### Calculated net spin moment per atom, density and volume per atom for crystals of space group C2/c

Entries: 8 crystals of space group C2/c. Columns: net spin moment per atom, density and volume per atom, as calculated with PBEsol in VASP. The atomic mass column is taken from the formula and was not calculated.

\begin{tabular}{lrrrr}
\hline
crystal & net moment per atom (μB) & density (g/cm³) & volume per atom (Å³) & mean atomic mass (u) \\
\hline
GdNbSe4 & 1.165 & 6.49 & 24.137 & 94 \\
Na2Mn3P2Cl2 & 0.917 & 3.57 & 17.769 & 38 \\
Sr2MnO3 & 0.833 & 5.06 & 15.217 & 46 \\
GdB3O6 & 0.700 & 4.89 & 9.709 & 29 \\
SmB3O6 & 0.500 & 4.55 & 10.181 & 28 \\
NaFeSn2O6 & 0.500 & 4.92 & 13.904 & 41 \\
CaNiCl5 & 0.036 & 2.96 & 22.127 & 39 \\
KFeTe2 & 0.000 & 4.74 & 30.641 & 88 \\
\hline
\end{tabular}

Where the volume per atom is larger, the mean atomic mass is higher in most cases. Na2Mn3P2Cl2 and NaFeSn2O6 run against this: Na2Mn3P2Cl2 has the larger volume per atom (17.769 Å³ against 13.904 Å³), yet its mean atomic mass is lower, 38 u against 41 u. The volume per atom ranges from 9.709 Å³ for GdB3O6 to 30.641 Å³ for KFeTe2. Crystals that contain oxygen, 4 in all, show a mean volume per atom of 12.253 Å³. For the others the mean is 23.668 Å³.